### Crystals of space group Fm-3m: static permittivity, electronic permittivity and Poisson's ratio

The table lists the static permittivity, electronic permittivity and Poisson's ratio of 13 crystals of space group Fm-3m, calculated with PBEsol in VASP 6.6.1. Unlike the other columns, the mean atomic mass is determined by the formula alone.

| crystal | static relative permittivity | mean atomic mass (u) | electronic relative permittivity | Poisson's ratio |
|---|---|---|---|---|
| Cs2SnF6 | 6.7 | 55.4 | 2.1 | 0.330 |
| Cs2NaInF6 | 7.5 | 51.8 | 2.4 | 0.272 |
| Cs2PdF6 | 5.5 | 54.0 | 2.4 | 0.319 |
| Rb2PtCl6 | 6.4 | 64.3 | 3.4 | 0.260 |
| Cs2ZrBr6 | 7.6 | 92.9 | 3.6 | 0.269 |
| Ca6GeO8 | 12.6 | 29.4 | 3.7 | 0.235 |
| Ca2AlSbO6 | 162.4 | 32.5 | 3.9 | 0.249 |
| Ba2AlSbO6 | 17.0 | 51.9 | 4.5 | 0.237 |
| Ca2NbAlO6 | 258.3 | 29.6 | 4.7 | 0.257 |
| K2NbSbO6 | 22.2 | 38.9 | 4.8 | 0.226 |
| Sr2TiSnO6 | 49.2 | 43.8 | 4.9 | 0.256 |
| Sr2ScNbO6 | 235.2 | 40.9 | 5.0 | 0.253 |
| Ba2ZnMoO6 | 36.7 | 53.2 | 5.4 | 0.306 |

The highest Poisson's ratio in the table belongs to Cs2SnF6 (0.330). The lowest belongs to K2NbSbO6 (0.226). A higher Poisson's ratio is, for the most part, accompanied by a higher mean atomic mass. Ca2NbAlO6 and Ba2AlSbO6 run against this tendency. The Poisson's ratio of Ca2NbAlO6 is higher (0.257 against 0.237), yet its mean atomic mass is lower (29.6 u against 51.9 u). The comparison of Cs2PdF6 with Cs2ZrBr6 yields a further exception. Of the two, Cs2PdF6 has the higher Poisson's ratio, 0.319 as opposed to 0.269. Its mean atomic mass, however, is lower: 54.0 u for Cs2PdF6 against 92.9 u for Cs2ZrBr6. The 3 crystals that contain fluorine have a mean Poisson's ratio of 0.307, compared with 0.255 for the rest. With Poisson's ratio values of 0.260 and 0.257, Rb2PtCl6 and Ca2NbAlO6 are close in this respect. Their mean atomic mass, however, is 64.3 u and 29.6 u respectively.